The band gap and formation energy given here for 12 crystals that contain bromine came from PBEsol calculations run in Quantum ESPRESSO.

```
crystal       structure  band gap (eV)  formation energy (eV/atom)
Ni2PBr            P-6m2          0.000                       -0.24
Cu6Br3N           Fm-3m          0.308                        0.24
Cs2Cd2Br3Cl3       R-3m          0.949                       -1.46
Cs2Pb2H3Br3        Pmm2          0.888                       -0.66
RbAg3Br4          Pm-3m          0.666                       -0.61
Cs3SbBr6          Fm-3m          2.768                       -1.45
Cs3LiIBrCl2      P4/mmm          3.441                       -1.69
KLaBrN              R3m          2.044                       -1.42
Al2PBr           Pmn2_1          1.248                       -0.31
Tl2BrCl            R-3m          1.916                       -0.93
Cs2Pb2Br3Cl3       R-3m          1.619                       -1.48
Li5Br4F          I4/mmm          3.734                       -1.78
```

At the two ends of the range of formation energy stood Cu6Br3N with 0.24 eV/atom and Li5Br4F with -1.78 eV/atom. A larger band gap tended to go with a lower formation energy in this table. An example that did not follow was Tl2BrCl against Cs2Cd2Br3Cl3. The band gap was 1.916 eV for Tl2BrCl and 0.949 eV for Cs2Cd2Br3Cl3, yet the formation energy of Tl2BrCl (-0.93 eV/atom) was higher than that of Cs2Cd2Br3Cl3 (-1.46 eV/atom). Of the crystals in the table, 5 contain caesium. Their mean formation energy was -1.35 eV/atom, against -0.72 eV/atom for the others.